Listed below are the minimum direct gaps of 10 crystals that contain nitrogen. The numbers come from calculations with r2SCAN as the method and GPAW as the code. The geometries come from a prior relaxation with PBE+D3(BJ), a method other than the one used for the properties. The mean atomic mass is given for reference and is obtained from the formula alone.

| crystal | minimum direct gap (eV) | mean atomic mass (u) |
|---|---|---|
| AgAsNF (R3m) | 1.73 | 54 |
| NbAlBr2N2 (Pm) | 2.28 | 51 |
| LiInNCl (R3m) | 1.44 | 43 |
| LiYNCl (R3m) | 3.90 | 36 |
| NaAsNF (R3m) | 2.33 | 33 |
| LiGaNCl (R3m) | 2.95 | 32 |
| GaBPN (P-6m2) | 0.64 | 31 |
| LiAsNF (R3m) | 2.78 | 29 |
| LiAlNCl (R3m) | 5.04 | 21 |
| AlBPN (P-6m2) | 0.61 | 21 |

The minimum direct gap spans from 0.61 eV for AlBPN to 5.04 eV for LiAlNCl. In these data the mean atomic mass does not follow the minimum direct gap in any evident way.

For LiAlNCl 5.04 eV, LiGaNCl 2.95 eV, LiInNCl 1.44 eV, each step down the group brings a decrease in minimum direct gap. For the 5 crystals that contain lithium, the minimum direct gap averages 3.22 eV. The others average 1.52 eV.